Using the unnamed code with PBEsol, the electron mean free path at 300 K, electron–phonon coupling constant, c-axis phonon-limited resistivity at 300 K and formation energy were calculated for 10 crystals that contain carbon. The table shows the results.

```
crystal             electron mean free path at 300 K (nm)  electron–phonon coupling λ  c-axis phonon-limited resistivity at 300 K (μΩ cm)  formation energy (eV/atom)
Ti3AlC2 (P6_3/mmc)                                  12.16                        0.19                                                  62                     -0.8465
TiNbAlC (P-6m2)                                     10.13                        0.22                                                  37                     -0.7054
TiAlWC (P-3m1)                                       9.58                        0.32                                                 182                     -0.4347
TiNb4CN4 (P3m1)                                      5.42                        0.34                                                 300                     -1.1708
NbW2CN2 (P3m1)                                       6.27                        0.51                                                  28                     -0.5691
TiTa2C3 (I4/mmm)                                     6.10                        0.55                                                  14                     -0.8148
TiTa3C4 (I4/mmm)                                     5.81                        0.58                                                  17                     -0.7946
Zr4CN3 (P4/mmm)                                      6.28                        0.61                                                  15                     -1.7052
Nb4CN2 (I4/mmm)                                      3.60                        0.71                                                  38                     -0.9908
NbSiC2 (P6_3mc)                                      3.22                        0.73                                                  32                      0.1365
```

The formation energy ranges from -1.7052 eV/atom for Zr4CN3 to 0.1365 eV/atom for NbSiC2. For these crystals, the electron–phonon coupling constant does not follow the formation energy in any clear way.